Sheets that contain chlorine: calculated ionisation energy, mean nearest-neighbour distance and layer spacing

The table below gives ionisation energy, mean nearest-neighbour distance and layer spacing for 9 sheets that contain chlorine. All values were obtained from r2SCAN+D3(BJ) calculations carried out in GPAW.

```
crystal                   form  ionisation energy (eV)  mean nearest-neighbour distance (Å)  layer spacing (Å)
CuCl2                 2 layers                   7.139                                2.285              5.779
GaTeCl                2 layers                   6.873                                2.340              7.261
TiCl3                 2 layers                   5.653                                2.417              5.854
MgCl2                 2 layers                   8.582                                2.498              5.863
CaMg2Cl6              2 layers                   8.486                                2.523              5.848
Mg3ICl5               2 layers                   7.523                                2.542              6.353
BiClO                 2 layers                   7.708                                2.559              7.491
CdCl2     parallel, Cl over Cl                   8.332                                2.637              6.516
YCl3                  2 layers                   8.666                                2.639              6.000
```

Among these crystals, YCl3 has the highest ionisation energy, 8.666 eV, and TiCl3 the lowest, 5.653 eV. Crystals with a higher ionisation energy tend to have a larger mean nearest-neighbour distance as well, although the trend is not strict. MgCl2 runs against this trend. Its ionisation energy is higher than that of BiClO (8.582 eV against 7.708 eV), yet its mean nearest-neighbour distance is smaller (2.498 Å against 2.559 Å).